The following table contains the in-plane Young's modulus and electron affinity of 7 single layers that contain carbon. All values are calculated, using PBEsol in GPAW.

| crystal | in-plane Young's modulus (N/m) | electron affinity (eV) |
|---|---|---|
| Si5C3 | 123.9 | 3.617 |
| GeC | 144.5 | 2.835 |
| Ge3SnC4 | 128.9 | 2.758 |
| SnC | 99.0 | 3.478 |
| GeSnC2 | 117.0 | 3.039 |
| GeSn3C4 | 107.3 | 3.326 |
| Si7C | 84.1 | 4.726 |

- Crystals with a larger electron affinity tend to have a lower in-plane Young's modulus.
- Si5C3 and GeSn3C4 run against this tendency. Si5C3 has the larger electron affinity of the two (3.617 eV against 3.326 eV), yet its in-plane Young's modulus is higher (123.9 N/m against 107.3 N/m).
- The electron affinity ranges from 2.758 eV for Ge3SnC4 to 4.726 eV for Si7C.